## Density of states near the Fermi level and net spin moment per atom of films with (0001) faces

This screening covered 7 films with (0001) faces. Their density of states near the Fermi level and net spin moment per atom were computed with PBEsol in FLEUR MaX-R8.1 and are collected in the table.

| crystal | crystal structure | film | DOS within 0.2 eV of the Fermi level (states/eV per atom) | net moment per atom (μB) |
|---|---|---|---|---|
| Ni(0001) | – | 12 Å, Ni at the surface | 1.99 | 0.639 |
| Ni2Au(0001) | – | 12 Å, Au at the surface | 1.43 | 0.393 |
| FeRu(0001) | – | 8 Å, Fe at the surface | 1.35 | 1.168 |
| Mn3Sn(0001) | P6_3/mmc | 6.4 Å | 1.32 | 1.463 |
| Co2Pd(0001) | – | 12 Å, Pd at the surface | 0.88 | 1.177 |
| EuMg2Bi2(0001) | P-3m1 | 7.6 Å | 0.86 | 1.394 |
| Fe3Sn(0001) | P6_3/mmc | 6.4 Å | 0.65 | 1.705 |

Ni(0001) has the highest density of states near the Fermi level in the set, at 1.99 states/eV per atom, while the lowest density of states near the Fermi level belongs to Fe3Sn(0001), at 0.65 states/eV per atom. Where the density of states near the Fermi level is higher, the net spin moment per atom is usually smaller. Ni(0001) goes against the trend when set beside Ni2Au(0001). Its density of states near the Fermi level is higher, 1.99 states/eV per atom against 1.43 states/eV per atom, while its net spin moment per atom is larger, 0.639 μB against 0.393 μB.